### Computed elastic constant C13, bulk modulus and elastic constant C11 for crystals of space group P4mm

Using PET-OMat-S as implemented in UPET 0.3.1, we computed the elastic constant C13, bulk modulus and elastic constant C11 of 19 crystals of space group P4mm. The table below summarizes these values.

| crystal | C13 (GPa) | bulk modulus (GPa) | C11 (GPa) |
|---|---|---|---|
| Hf2Si2PI | 55.81 | 80 | 191.2 |
| ZrInFeAu | 76.23 | 97 | 132.3 |
| Mn3Ni3Sn2 | 77.48 | 96 | 136.1 |
| NbCrW2AsP | 96.05 | 187 | 343.3 |
| MnFeNi2 | 104.18 | 132 | 268.1 |
| GaCoAgAu | 107.70 | 113 | 137.1 |
| CoNiSiSn | 112.04 | 134 | 162.1 |
| TiCoCu2 | 113.26 | 148 | 172.1 |
| Al7Co2Cu3Ru2 | 121.97 | 149 | 208.3 |
| TiVMnCo | 124.67 | 185 | 316.7 |
| MnNi4Pd2Pt | 133.07 | 165 | 232.2 |
| Ag2PtIr3 | 134.74 | 192 | 390.0 |
| Hf2TaWN2 | 139.09 | 195 | 361.4 |
| Fe2Pd3Pt3 | 140.47 | 172 | 232.8 |
| TaAlCoNi | 144.23 | 187 | 275.0 |
| MnFeNi9Pt | 148.73 | 185 | 256.1 |
| Mn4CoNi2Pt | 151.29 | 160 | 197.0 |
| HfV2WN2 | 159.26 | 249 | 388.8 |
| AlCuIrRu | 182.37 | 196 | 294.2 |

The elastic constant C13 ranges from 55.81 GPa for Hf2Si2PI up to 182.37 GPa for AlCuIrRu. Crystals with a higher bulk modulus tend to have a higher elastic constant C13 as well.

An exception is NbCrW2AsP: its bulk modulus is higher than that of Mn4CoNi2Pt (187 GPa against 160 GPa), yet its elastic constant C13 is lower (96.05 GPa against 151.29 GPa). The bulk modulus of NbCrW2AsP (187 GPa) is close to that of MnFeNi9Pt (185 GPa), whereas their elastic constant C13 is clearly different (96.05 GPa and 148.73 GPa). The 3 crystals that contain aluminium have a mean elastic constant C13 of 149.52 GPa, while the others average 117.13 GPa. The calculations do not establish that every crystal listed here can be made, and a few of them exist only on paper.